### The minimum direct gap and formation energy of crystals of space group C2

We calculated the minimum direct gap and formation energy for 17 crystals of space group C2 with PBEsol in GPAW. The results are given in the table. The mean atomic mass needed no calculation of the kind described above, since it followed from the formula alone.

| crystal | minimum direct gap (eV) | formation energy (eV/atom) | mean atomic mass (u) |
|---|---|---|---|
| Hf2Se3S | 1.93 | -0.9886 | 104.3 |
| CdHgSnSe2S2 | 0.77 | -0.3752 | 93.4 |
| Al2In4Sb3As3 | 0.19 | -0.1726 | 91.9 |
| AlGaAg2As2I2 | 0.59 | -0.1799 | 89.5 |
| Al2CdTe2Se2 | 1.53 | -0.5756 | 82.8 |
| ZrHfO4 | 4.75 | -3.1684 | 55.6 |
| Y2TaNbO8 | 3.84 | -3.3055 | 48.3 |
| SiSnS4 | 1.60 | -0.4117 | 45.8 |
| ZnGe2SnO7 | 2.12 | -1.6291 | 40.1 |
| Si2GePbO8 | 2.01 | -1.9142 | 38.7 |
| TiSnO4 | 2.36 | -2.1567 | 38.4 |
| CdSi2SnO7 | 2.98 | -2.1990 | 36.3 |
| In2B3N5 | 2.44 | -0.4212 | 33.2 |
| LaAlSi2O7 | 4.67 | -2.9996 | 30.4 |
| Si3TeO8 | 3.89 | -2.2874 | 28.3 |
| Si3SeO8 | 3.96 | -2.1558 | 24.3 |
| Si3SO8 | 4.63 | -2.1876 | 20.4 |

The table showed a tendency for the formation energy to be lower in crystals whose minimum direct gap was larger. One exception was In2B3N5. Its minimum direct gap of 2.44 eV was larger than the 2.01 eV of Si2GePbO8, but its formation energy of -0.4212 eV/atom was higher than the -1.9142 eV/atom of Si2GePbO8. For the 10 entries that contain oxygen, the mean minimum direct gap came to 3.52 eV, whereas the other entries gave 1.29 eV.

The calculations said nothing about whether every one of these crystals can be synthesised. Some are known only as predictions.